Here we have 10 crystals of four elements, and the table gives their formation energy, volume per atom and density as we calculate them with SevenNet-0 in SevenNet 0.13.0. One column is not a calculated result: the mean atomic mass, which we read off the formula.

```
crystal      structure  formation energy (eV/atom)  volume per atom (Å³)  density (g/cm³)  mean atomic mass (u)
Na4AuPd3Pb4       C222                     -0.2739                  23.7              8.4                119.75
BaSn2PbO6     P4_2/mcm                     -1.8185                  14.4              7.8                 67.79
LaIn2BiO6       Pmn2_1                     -1.9718                  14.4              7.8                 67.35
Ba2CaPb3O9       P-3m1                     -1.6504                  16.1              7.4                 72.02
CdHg3Te2S2        Cmm2                     -0.2311                  31.7              6.8                129.19
Sr2TaBiO6         Pmm2                     -2.4795                  17.5              6.3                 66.12
Sr2ZrTiO6       P4/mbm                     -3.2151                  13.3              5.1                 41.03
LaY3Sc4O12          Pm                     -3.5694                  12.8              5.0                 38.87
ScGa3Ge2S8        C222                     -0.5498                  20.4              3.8                 46.85
CaScGaC2         P-4m2                      0.7212                  16.3              3.6                 35.76
```

- The table shows a clear tendency. Crystals whose density is higher mostly have a mean atomic mass that is higher too.
- Take BaSn2PbO6 and CdHg3Te2S2. The density of BaSn2PbO6 is higher, 7.8 g/cm³ against 6.8 g/cm³, but its mean atomic mass, 67.79 u, is lower than that of CdHg3Te2S2, 129.19 u.
- The volume per atom settles it: 31.7 Å³ for CdHg3Te2S2 and 14.4 Å³ for BaSn2PbO6. Density divides the mean atomic mass by that volume, so even with heavier atoms, CdHg3Te2S2 ends up the less dense of the two.